# Lattice parameter a and density of crystals with the cubic perovskite structure

For 6 crystals with the cubic perovskite structure, the lattice parameter a and density were calculated with SevenNet-l3i5 using SevenNet 0.13.0. The results are given in the table. The column of mean atomic masses follows from the formulas and requires no calculation of the crystals.

```
crystal  mean atomic mass (u)   a (Å)  density (g/cm³)
CaZrO3                     36  4.1627              4.1
CsPbBr3                   116  6.0117              4.4
CaHfO3                     53  4.1042              6.4
CsSnI3                    126  6.2888              4.2
KCaCl3                     37  5.4057              2.0
CsCdF3                     60  4.5638              5.3
```

The lattice parameter a ranges from 4.1042 Å for CaHfO3 to 6.2888 Å for CsSnI3. A higher mean atomic mass is mostly accompanied by a larger lattice parameter a in this table.

Compared with CaZrO3, CaHfO3 has a higher mean atomic mass (53 u against 36 u) and nevertheless a smaller lattice parameter a (4.1042 Å against 4.1627 Å). The 3 crystals that contain calcium have a mean lattice parameter a of 4.5575 Å, compared with 5.6214 Å for the others.